The following table holds calculated estimated Vickers hardness, elastic constant C44 and volume per atom for 8 crystals of space group P-43m. The calculations used r2SCAN and were run in GPAW.

\begin{tabular}{lrrr}
\hline
crystal & estimated Vickers hardness (GPa) & C44 (GPa) & volume per atom (Å³) \\
\hline
SnC7 & 31 & 217.4 & 8.1 \\
Si7Ge & 10 & 79.5 & 20.5 \\
Si3Ge5 & 9 & 73.4 & 21.8 \\
Ge7C & 9 & 72.3 & 19.8 \\
Al4SbP3 & 7 & 58.2 & 22.6 \\
Al4SbAs3 & 6 & 52.7 & 24.5 \\
In4SbP3 & 5 & 40.2 & 27.8 \\
In4SbAs3 & 4 & 34.3 & 30.0 \\
\hline
\end{tabular}

No crystal here exceeds In4SbAs3 in volume per atom, and none falls below SnC7. The estimated Vickers hardness and the volume per atom mostly move in opposite directions: crystals with a higher estimated Vickers hardness usually show a smaller volume per atom.

Si7Ge and Ge7C go against this tendency: Si7Ge has the higher estimated Vickers hardness of the two (10 GPa against 9 GPa), yet its volume per atom, 20.5 Å³, is larger than that of Ge7C, 19.8 Å³. Taking the 4 crystals that contain antimony as a group, their mean volume per atom is 26.2 Å³, against 17.6 Å³ for all others.